Sulfur-doped crystals: substitution energy, change in volume per atom and distance to the site's neighbours

The table lists the substitution energy, change in volume per atom and distance to the site's neighbours of 12 sulfur-doped crystals, all calculated with SevenNet-0 in SevenNet.

| crystal | crystal structure | defect | substitution energy (eV) | change in volume (%) | mean distance to neighbours (Å) |
|---|---|---|---|---|---|
| MgF2 | P4_2/mnm | S-doped, +1.5% biaxial strain in the (001) plane, cell of 24 atoms | 6.328 | 3.021 | 2.309 |
| ZrO2 | Pca2_1 | S-doped, cell of 24 atoms | 4.375 | 3.333 | 2.460 |
| Ca6PtO8 | Fm-3m | S-doped, cell of 60 atoms | 3.864 | 2.681 | 2.564 |
| AlAgO2 | P6_3/mmc | S-doped, cell of 32 atoms | 3.461 | 3.682 | 2.306 |
| Hf3CN2 | P2/m | S-doped, cell of 24 atoms | 1.647 | 3.161 | 2.454 |
| Zr2Hf2CN3 | R3m | S-doped, cell of 32 atoms | 1.605 | 2.503 | 2.477 |
| Sc3AlN4 | Pmmm | S-doped, +0.75% biaxial strain in the (100) plane, cell of 32 atoms | 1.380 | 2.141 | 2.381 |
| Ti4CN3 | Pm-3m | S-doped, cell of 32 atoms | 0.645 | 3.502 | 2.287 |
| AlCuSe2 | I-42d | S-doped, cell of 32 atoms | −0.307 | −1.099 | 2.303 |
| InSb | wurtzite | S-doped, cell of 36 atoms | −0.647 | −1.127 | 2.707 |
| Ti6C5N | C2/m | S-doped, cell of 36 atoms | −1.059 | 2.362 | 2.339 |
| Rb3As | P6_3/mmc | S-doped, cell of 24 atoms | −1.507 | −0.119 | 3.855 |

Crystals with a higher substitution energy tend to have a larger change in volume per atom as well. One exception involves S-doped Ca6PtO8 and S-doped Ti4CN3. Although S-doped Ca6PtO8 has the higher substitution energy, with 3.864 eV against 0.645 eV, its change in volume per atom of 2.681 % is smaller than that of S-doped Ti4CN3, 3.502 %. S-doped Rb3As has the lowest substitution energy of the set and S-doped MgF2 the highest, with −1.507 eV and 6.328 eV. Each defect is neutral, and its energy counts atoms as exchanged with the pure elements.